### Results for crystals that contain hafnium: minimum optical phonon frequency and volume per atom

Listed below are the calculated minimum optical phonon frequency and volume per atom of 12 crystals that contain hafnium. All values come from SevenNet-0+D3(BJ) calculations carried out in SevenNet 0.13.0.

| crystal | min. optical phonon at Γ (cm⁻¹) | volume per atom (Å³) |
|---|---|---|
| HfGeO4 (I4_1/a) | 124 | 10.372 |
| ZrHfTiGeO8 (I-4) | 123 | 10.620 |
| Sc2ZrHfO7 (Cmc2_1) | −173 | 12.903 |
| Sr2HfSnO6 (I4/m) | −81 | 13.579 |
| HfTiPb2O6 (Amm2) | 26 | 13.597 |
| Ba2HfTiO6 (Fm-3m) | 116 | 13.687 |
| SrHf2PbO6 (P4/mmm) | −95 | 14.043 |
| HfPdGe (half-Heusler) | 146 | 18.606 |
| HfPtSe2S2 (Pm) | 40 | 20.387 |
| ZrHfSn2S8 (Pm) | 47 | 21.836 |
| HfSnSe2S2 (P2/m) | 56 | 23.037 |
| HfPtSnSe6 (P3m1) | 14 | 23.451 |

The highest minimum optical phonon frequency in the table belongs to HfPdGe, at 146 cm⁻¹, and the lowest to Sc2ZrHfO7, at −173 cm⁻¹. There is no clear tendency linking the volume per atom to the minimum optical phonon frequency here. For the 3 crystals that contain germanium, the minimum optical phonon frequency averages 131 cm⁻¹. The other crystals average −6 cm⁻¹. Where the table gives a negative phonon frequency, the frequency is in fact imaginary. This means the structure cannot be regarded as stable in this form.